The table lists the formation energy, mean nearest-neighbour distance and lattice parameter b of 12 crystals of space group P1, calculated with AM05 in SIESTA 5.4.2.

| crystal | formation energy (eV/atom) | mean nearest-neighbour distance (Å) | b (Å) |
|---|---|---|---|
| SiO2 | -2.693 | 1.629 | 7.0839 |
| La2B4BrClO8 | -2.719 | 1.679 | 6.6340 |
| NbVZnCdO7 | -2.063 | 1.835 | 5.4719 |
| Cu4SiGeS6 | -0.408 | 2.211 | 6.3778 |
| Li4SiGeS6 | -1.034 | 2.237 | 6.5684 |
| K8TiPbO8 | -1.804 | 2.269 | 6.5011 |
| Ag4SiGeS6 | -0.318 | 2.276 | 6.6393 |
| MgTiS3 | -1.231 | 2.367 | 6.1208 |
| In4As2PN | -0.081 | 2.400 | 8.2079 |
| Si5GeSn2 | 0.105 | 2.426 | 8.1534 |
| AlGa2SbAs2 | -0.270 | 2.498 | 7.1711 |
| Sr4Hf4Pb4BiAs | -0.372 | 2.916 | 8.4907 |

The mean nearest-neighbour distance and the formation energy tend to rise together. Where the mean nearest-neighbour distance is larger, the formation energy is mostly higher. The tendency does not hold for Sr4Hf4Pb4BiAs and In4As2PN. Although Sr4Hf4Pb4BiAs has the larger mean nearest-neighbour distance, 2.916 Å against 2.400 Å, its formation energy of -0.372 eV/atom is lower than the -0.081 eV/atom of In4As2PN. Another deviation occurs between K8TiPbO8 and Cu4SiGeS6. The mean nearest-neighbour distance is larger for K8TiPbO8 (2.269 Å) than for Cu4SiGeS6 (2.211 Å), whereas the formation energy is lower for K8TiPbO8 (-1.804 eV/atom) than for Cu4SiGeS6 (-0.408 eV/atom). The extremes of formation energy are 0.105 eV/atom for Si5GeSn2 and -2.719 eV/atom for La2B4BrClO8.